Crystals of space group C2/m compared by effective hole mass and minimum direct gap

The table lists the effective hole mass and minimum direct gap of 7 crystals of space group C2/m, calculated with LDA in SIESTA 5.4.2. Before these calculations, r2SCAN relaxes the crystal structures. The mean atomic mass is not a result of the calculations but follows from the formula.

| crystal | hole mass (mₑ) | mean atomic mass (u) | minimum direct gap (eV) |
|---|---|---|---|
| YSc2InN4 | 0.53 | 43.71 | 1.2 |
| Mg2TaN3 | 0.50 | 45.26 | 1.5 |
| Sc2AlInN4 | 0.64 | 35.97 | 1.7 |
| Ga4GeO8 | 3.04 | 36.89 | 2.2 |
| Y2Ti2O7 | 1.75 | 35.05 | 3.9 |
| Al4GeO8 | 4.14 | 23.73 | 3.9 |
| Y2Hf2O7 | 1.62 | 58.80 | 4.4 |

Y2Hf2O7 has the largest minimum direct gap in the table, 4.4 eV, and YSc2InN4 the smallest, 1.2 eV. Crystals with a larger minimum direct gap mostly have a larger effective hole mass as well. Compare Y2Hf2O7 with Ga4GeO8: Y2Hf2O7 has the larger minimum direct gap (4.4 eV versus 2.2 eV) but the smaller effective hole mass (1.62 mₑ versus 3.04 mₑ).